Table of density, volume per atom and band gap for crystals that contain strontium

The workflow computed density, volume per atom and band gap for 10 crystals that contain strontium. It used PBEsol as the method and VASP 6.6.1 as the program. The results are collected in the following table. The column for mean atomic mass does not come from the calculations. It is derived from the formula of each crystal.

| crystal | density (g/cm³) | volume per atom (Å³) | band gap (eV) | mean atomic mass (u) |
|---|---|---|---|---|
| SrMg3O4 (P4/mmm) | 4.0 | 11.8 | 2.17 | 28.07 |
| Sr2BiSb2 (Immm) | 6.4 | 32.4 | 0.00 | 125.55 |
| NaSrCl3 (Pna2_1) | 2.7 | 26.5 | 5.12 | 43.39 |
| SrTe (WC type) | 4.9 | 36.6 | 1.70 | 107.61 |
| SrTe (rock salt) | 4.9 | 36.2 | 1.54 | 107.61 |
| SrO (rock salt) | 5.1 | 16.9 | 3.15 | 51.81 |
| Rb3Sr (Cu3Au type) | 1.9 | 75.4 | 0.00 | 86.01 |
| SrTlF3 (cubic perovskite) | 5.6 | 20.7 | 4.31 | 69.80 |
| Sr2PbSe3 (Cmmm) | 5.2 | 33.0 | 1.84 | 103.23 |
| SrO (NiAs type) | 5.1 | 16.9 | 2.99 | 51.81 |

Sorting by mean atomic mass gives a rough picture of the band gap. Crystals with a higher mean atomic mass mostly have a smaller band gap. SrTlF3 and SrMg3O4 are an example of an exception. Although the mean atomic mass of SrTlF3 is higher, at 69.80 u against 28.07 u, its band gap is larger, at 4.31 eV against 2.17 eV.